None of the values in this table are measured. The minimum optical phonon frequency, volume per atom and maximum zone-centre phonon frequency without LO shift of these 17 crystals of space group R-3m come from EAM calculations carried out in LAMMPS.

| crystal | min. optical phonon at Γ (cm⁻¹) | volume per atom (Å³) | max. phonon at Γ, no LO shift (cm⁻¹) |
|---|---|---|---|
| W4Mo | 144.49 | 15.9 | 247.51 |
| Fe6CoPt | 115.91 | 11.5 | 291.25 |
| ZrTaW2Mo4 | 111.33 | 16.6 | 238.41 |
| Fe3Ni4Pt | 97.08 | 11.3 | 301.71 |
| Co3Cu | 87.67 | 11.3 | 309.04 |
| TaCu | 73.13 | 14.3 | 236.88 |
| AuPd | 69.95 | 15.8 | 168.38 |
| Fe2CoNi2 | 69.55 | 11.2 | 289.58 |
| AlCu2Pt | 67.00 | 12.9 | 295.41 |
| Ni3Pd2 | 57.21 | 12.8 | 270.06 |
| Fe3Pd2 | 56.24 | 13.1 | 249.14 |
| Ag | 56.12 | 17.1 | 150.34 |
| Fe2Ni2Pt | 47.70 | 11.7 | 291.50 |
| Pd2Pt3 | 43.15 | 14.8 | 187.80 |
| PdPt4 | 43.09 | 14.9 | 181.66 |
| Au | 40.98 | 17.0 | 110.97 |
| Mg2Cu3Au | 37.80 | 16.1 | 258.08 |

If we sort the table by volume per atom, Ag comes out on top with 17.1 Å³ and Fe2CoNi2 at the bottom with 11.2 Å³. Compare maximum zone-centre phonon frequency without LO shift and volume per atom and you find that the higher the maximum zone-centre phonon frequency without LO shift, the smaller the volume per atom, in most but not all cases. The tendency does not hold everywhere. Take Mg2Cu3Au and TaCu: Mg2Cu3Au has the higher maximum zone-centre phonon frequency without LO shift, 258.08 cm⁻¹ against 236.88 cm⁻¹, but its volume per atom of 16.1 Å³ is larger than the 14.3 Å³ of TaCu. The same thing happens for W4Mo and Pd2Pt3. Although W4Mo has the higher maximum zone-centre phonon frequency without LO shift of the two (247.51 cm⁻¹ compared with 187.80 cm⁻¹), its volume per atom (15.9 Å³) is larger than that of Pd2Pt3 (14.8 Å³). Averaged over the 3 crystals that contain cobalt, the volume per atom is 11.3 Å³, compared with 14.6 Å³ for the remaining ones.